Listed here are 9 crystals of three elements with their formation energy, mean nearest-neighbour distance and density, as calculated with WC in SIESTA.

| crystal | structure | formation energy (eV/atom) | mean nearest-neighbour distance (Å) | density (g/cm³) |
|---|---|---|---|---|
| Ta2InC | P6_3/mmc | −0.469 | 2.3835 | 13.2 |
| CuPd2Sn3 | R-3c | −0.335 | 2.6561 | 8.9 |
| NbMo3N4 | Pm-3m | −0.665 | 2.1695 | 8.9 |
| ZrAlNi2 | P6_3/mmc | −0.643 | 2.4987 | 6.9 |
| MgCuAg | Imma | −0.097 | 2.6793 | 6.6 |
| InAgS2 | I4/mcm | −0.267 | 2.6422 | 5.9 |
| LaAsO4 | I4_1/a | −2.310 | 1.8601 | 5.8 |
| Y3AlN4 | R-3m | −1.828 | 2.3264 | 5.6 |
| BaTiS3 | P4mm | −1.924 | 2.5390 | 4.3 |

Of the crystals listed, MgCuAg has the largest mean nearest-neighbour distance, 2.6793 Å, and LaAsO4 the smallest, 1.8601 Å. I see a general tendency for the formation energy to be higher in crystals whose mean nearest-neighbour distance is larger. The formation energy of BaTiS3 is lower than that of Ta2InC (−1.924 eV/atom against −0.469 eV/atom), even though BaTiS3 has the larger mean nearest-neighbour distance (2.5390 Å against 2.3835 Å).